# Crystals that contain germanium and their mean nearest-neighbour distance, bulk modulus and shear modulus

Below, 7 crystals that contain germanium are listed together with their mean nearest-neighbour distance, bulk modulus and shear modulus. All values were computed in MACE 0.3.16 with MACE-MPA-0.

```json
[
  {"crystal": "HfSi4Ge2C3", "structure": "I-4m2", "mean nearest-neighbour distance (Å)": 2.0353, "bulk modulus (GPa)": 109.47, "shear modulus (GPa)": 30.0},
  {"crystal": "Ge7Pb", "structure": "I-42m", "mean nearest-neighbour distance (Å)": 2.5120, "bulk modulus (GPa)": 57.56, "shear modulus (GPa)": 28.4},
  {"crystal": "ZrWGe2O8", "structure": "Cmm2", "mean nearest-neighbour distance (Å)": 1.9538, "bulk modulus (GPa)": 179.77, "shear modulus (GPa)": 94.2},
  {"crystal": "MgGeN2", "structure": "P-6m2", "mean nearest-neighbour distance (Å)": 2.0676, "bulk modulus (GPa)": 154.80, "shear modulus (GPa)": 65.0},
  {"crystal": "Co2Pt2SiGe3", "structure": "Pm", "mean nearest-neighbour distance (Å)": 2.3984, "bulk modulus (GPa)": 155.64, "shear modulus (GPa)": 65.1},
  {"crystal": "GeSn4", "structure": "R-3m", "mean nearest-neighbour distance (Å)": 2.7399, "bulk modulus (GPa)": 36.01, "shear modulus (GPa)": 10.4},
  {"crystal": "Pd5Si3Ge2", "structure": "C2/m", "mean nearest-neighbour distance (Å)": 2.4626, "bulk modulus (GPa)": 78.11, "shear modulus (GPa)": 15.6}
]
```

GeSn4 and ZrWGe2O8 mark the two ends of the mean nearest-neighbour distance range, at 2.7399 Å and 1.9538 Å respectively. A larger mean nearest-neighbour distance is, for most entries, accompanied by a lower bulk modulus. Co2Pt2SiGe3 and HfSi4Ge2C3 run counter to this tendency. With 2.3984 Å, Co2Pt2SiGe3 has a larger mean nearest-neighbour distance than HfSi4Ge2C3 with 2.0353 Å, but a higher bulk modulus: 155.64 GPa compared with 109.47 GPa.